Calculations with PET-OMAD-S, carried out in UPET, provide the formation energy, density and volume per atom of the 16 crystals of four elements listed below.

| crystal | formation energy (eV/atom) | density (g/cm³) | volume per atom (Å³) |
|---|---|---|---|
| GaIn3AsN3 (P3m1) | 0.063 | 6.5 | 16.95 |
| TaNb2W3C5 (Cm) | -0.311 | 13.2 | 11.22 |
| LaLuIr6B4 (P6/mmm) | -0.622 | 15.6 | 13.40 |
| CdAg2GeTe4 (I-42m) | -0.095 | 6.0 | 31.39 |
| AlIn2BP4 (Cm) | -0.112 | 4.0 | 20.15 |
| Cd4Ge4As7P (R3m) | 0.037 | 5.3 | 25.33 |
| Pt10Si2SnPb (Pmmm) | -0.468 | 17.4 | 15.94 |
| Ga5SbAs2P2 (R3m) | -0.274 | 5.0 | 22.68 |
| Zr2Nb2MoN5 (R3m) | -1.303 | 8.2 | 10.84 |
| YSc4AlN6 (C2) | -1.830 | 4.7 | 11.28 |
| TiTaV2Ge2 (P4mm) | -0.544 | 8.9 | 14.78 |
| YSc2AlN4 (I-4m2) | -1.655 | 4.7 | 11.45 |
| Hf2Nb2MoN5 (I4mm) | -1.330 | 10.9 | 10.77 |
| TiTa2Al8W (Imm2) | -0.224 | 7.2 | 15.49 |
| CdAg2GeS4 (Pmn2_1) | -0.352 | 4.9 | 22.26 |
| GaAuNCl (R3m) | 0.086 | 8.6 | 15.24 |

A tendency is apparent: where the formation energy is higher, the volume per atom is usually larger as well. This does not hold for GaAuNCl and Ga5SbAs2P2. The formation energy is 0.086 eV/atom for GaAuNCl and -0.274 eV/atom for Ga5SbAs2P2, whereas the volume per atom is 15.24 Å³ for GaAuNCl and 22.68 Å³ for Ga5SbAs2P2, so that the volume per atom of GaAuNCl is smaller. The largest volume per atom in the table belongs to CdAg2GeTe4 (31.39 Å³). The smallest belongs to Hf2Nb2MoN5 (10.77 Å³). The 3 crystals that contain cadmium have a mean volume per atom of 26.33 Å³, compared with 14.63 Å³ for the remaining crystals.